# Band gap and effective electron mass of crystals that contain tellurium

I ran PBE calculations in CP2K 2026.2 for 12 crystals that contain tellurium, and the table gives the resulting band gap and effective electron mass.

\begin{tabular}{lrrr}
\hline
crystal & structure & band gap (eV) & electron mass (mₑ) \\
\hline
Zn2Cd4Te3Se3 & Cm & 0.4 & 0.1 \\
Ba2MgTe3 & P-6 & 0.9 & 0.3 \\
MoTeO6 & Cmmm & 0.5 & 0.4 \\
LiYTe2 & R3m & 1.5 & 2.4 \\
Zn6Te4SeS & P3 & 0.7 & 0.1 \\
Zn2Cd2Te2SeS & Pmm2 & 0.4 & 0.1 \\
GaInHgTe4 & I-4 & 0.7 & 0.1 \\
Li3NbTe4O12 & P1 & 3.0 & 2.2 \\
Zn8TeSeS6 & Cm & 0.7 & 0.1 \\
Sn2TeS3 & C2 & 1.3 & 0.4 \\
TlAgTe & Pnma & 0.6 & 0.2 \\
Li4SiGeTe6 & Cm & 0.8 & 0.5 \\
\hline
\end{tabular}

Crystals with a larger effective electron mass mostly had a larger band gap as well. MoTeO6 and Zn6Te4SeS did not fit this. The effective electron mass of MoTeO6 was larger (0.4 mₑ against 0.1 mₑ), but its band gap was smaller, 0.5 eV against 0.7 eV.

I found a further exception in TlAgTe compared with GaInHgTe4. The effective electron mass of TlAgTe was larger (0.2 mₑ vs. 0.1 mₑ), but the band gap of TlAgTe was smaller (0.6 eV vs. 0.7 eV). Taking only the 3 crystals that contain lithium, I got a mean band gap of 1.8 eV. The others gave a mean of 0.7 eV.